In tblite, with GFN1-xTB, the change in volume per atom and distance to the site's neighbours were calculated for 14 point defects in crystals that contain germanium, and the table reports the results.

| crystal | crystal structure | defect | change in volume (%) | mean distance to neighbours (Å) |
|---|---|---|---|---|
| SiGe4Sn | P3m1 | Bi-doped, cell of 24 atoms | 2.01 | 2.763 |
| Ge5Sn3 | Pm | 8.33% Sb | 0.24 | 2.702 |
| SiGe5 | R3 | Ga-doped, cell of 24 atoms | 0.94 | 2.546 |
| Ge | R-3m | 6.25% Ga, +1.6% biaxial strain in the (111) plane | 0.61 | 2.531 |
| SiGe2Sn | R3m | Ga-doped, cell of 32 atoms | −0.98 | 2.529 |
| SiGe7 | P-43m | P-doped, cell of 32 atoms | −0.21 | 2.503 |
| Si4Ge7Sn | Cm | 12.5% P | −0.50 | 2.499 |
| Si5Ge3 | Pm | 16.7% As | −1.53 | 2.496 |
| Si2Ge | P-3m1 | Ga-doped, −1.2% biaxial strain in the (0001) plane, cell of 54 atoms | 0.34 | 2.480 |
| SiGe5Sn2 | P3m1 | P-doped, cell of 32 atoms | −2.06 | 2.415 |
| Ge7C | P-43m | N-doped, cell of 32 atoms | 0.89 | 2.361 |
| SiGe3 | P3m1 | B-doped, cell of 32 atoms | −2.66 | 2.249 |
| Si2GeSn | Pmm2 | 6.25% B, +1.5% biaxial strain in the (001) plane | −1.77 | 2.158 |
| SiGe | I-4m2 | C-doped, −0.8% biaxial strain in the (001) plane, cell of 30 atoms | −2.76 | 2.091 |

Crystals with a larger distance to the site's neighbours mostly have a larger change in volume per atom as well. The tendency does not hold for Ga-doped SiGe2Sn and N-doped Ge7C. Of the two, Ga-doped SiGe2Sn has the larger distance to the site's neighbours (2.529 Å against 2.361 Å), while its change in volume per atom is smaller: −0.98 % against 0.89 %. Averaged over the 11 crystals that contain silicon, the change in volume per atom comes to −0.83 %. For the others the mean is 0.58 %.